### Calculated volume per atom and density for elemental crystals

This covers 9 elemental crystals. The volume per atom and density in the table were all obtained from r2SCAN calculations in the unnamed code.

| crystal | volume per atom (Å³) | density (g/cm³) |
|---|---|---|
| O (P2/c) | 12.12 | 2.19 |
| Al (R3m) | 15.97 | 2.81 |
| Sc (Pm-3n) | 25.80 | 2.89 |
| C (P1) | 5.64 | 3.53 |
| Pd (diamond) | 23.58 | 7.50 |
| Lu (hcp) | 28.99 | 10.02 |
| Tl (hcp) | 30.05 | 11.29 |
| Tl (fcc) | 29.82 | 11.38 |
| Hg (C2/m) | 27.84 | 11.96 |

At the top end for density is Hg with 11.96 g/cm³. At the bottom is O with 2.19 g/cm³. Going up in density, the volume per atom mostly goes up as well: a higher density tends to come with a larger volume per atom.

C doesn't fit that tendency. Its density is higher than that of Al (3.53 g/cm³ against 2.81 g/cm³), yet its volume per atom is smaller (5.64 Å³ against 15.97 Å³). Keep in mind that density is just mean atomic mass over volume per atom. If you use u and Å³, a factor of 1.6605 turns the result into g/cm³.